I computed the net spin moment per atom and degree of spin polarisation near the Fermi level for 18 crystals of three elements with r2SCAN, using GPAW, and collect the results in the following table. I did not relax the structures again, as this had been done beforehand with PBEsol. Unlike the other columns, the mean atomic mass comes from the formula and not from any calculation.

| crystal | net moment per atom (μB) | degree of spin polarisation (%) | mean atomic mass (u) |
|---|---|---|---|
| MnCoRu2 (P3m1) | 1.0 | 12.45 | 79.0 |
| TaMnGa2 (Cmmm) | 0.8 | 6.46 | 93.8 |
| FeIr2Sn (Heusler) | 1.1 | 57.24 | 139.7 |
| TaMn2Al (Heusler) | 0.5 | 99.84 | 79.5 |
| In2Fe4Co (R-3m) | 1.6 | 40.38 | 73.1 |
| CoRuSi (half-Heusler) | 0.8 | 6.12 | 62.7 |
| NiMoSi (half-Heusler) | 0.6 | 33.74 | 60.9 |
| CoMoSi (half-Heusler) | 0.3 | 84.84 | 61.0 |
| CaTaFe4 (F-43m) | 1.1 | 10.25 | 74.1 |
| MnAlGe (P4/nmm) | 0.7 | 33.92 | 51.5 |
| CoNiSi (half-Heusler) | 0.6 | 64.88 | 48.6 |
| Ni3AgC (Pm-3m) | 0.2 | 30.27 | 59.2 |
| MnCo2Si (Heusler) | 1.2 | 99.74 | 50.2 |
| FeOs2Sn (Heusler) | 1.1 | 42.56 | 138.8 |
| RbMnTe2 (I-4m2) | 1.0 | 100.00 | 98.9 |
| NbMn2Al (Heusler) | 0.9 | 19.69 | 57.4 |
| VNiSi (half-Heusler) | 0.3 | 95.05 | 45.9 |
| MnInNi2 (Heusler) | 1.2 | 48.84 | 71.8 |

I looked for a connection between the degree of spin polarisation near the Fermi level and the mean atomic mass but see none that is clear. Among these crystals, the degree of spin polarisation near the Fermi level of RbMnTe2 is highest, at 100.00 %, while that of CoRuSi is lowest, at 6.12 %.